Below you'll find the formation energy and volume per atom of 10 crystals that contain mercury. Everything was calculated in SevenNet at the SevenNet-l3i5 level.

| crystal | structure | formation energy (eV/atom) | volume per atom (Å³) |
|---|---|---|---|
| BaHgS2 | R-3m | -1.127 | 39.932 |
| GdCdHgPt | F-43m | -0.557 | 22.178 |
| CdHgTeSe | P3m1 | -0.338 | 33.632 |
| MgHgSe2 | R3m | -0.703 | 29.020 |
| MgZnHg2Se4 | I-42m | -0.569 | 28.084 |
| Zn2Hg2TeSe2S | R3m | -0.375 | 27.582 |
| Zn2Hg3Se2S3 | R3m | -0.376 | 25.668 |
| HgCdSe2 | R3m | -0.417 | 30.432 |
| AuHgSn8 | C222 | -0.005 | 27.566 |
| Cd2HgF6 | P-3m1 | -1.975 | 14.230 |

As far as this table goes, formation energy and volume per atom look unrelated.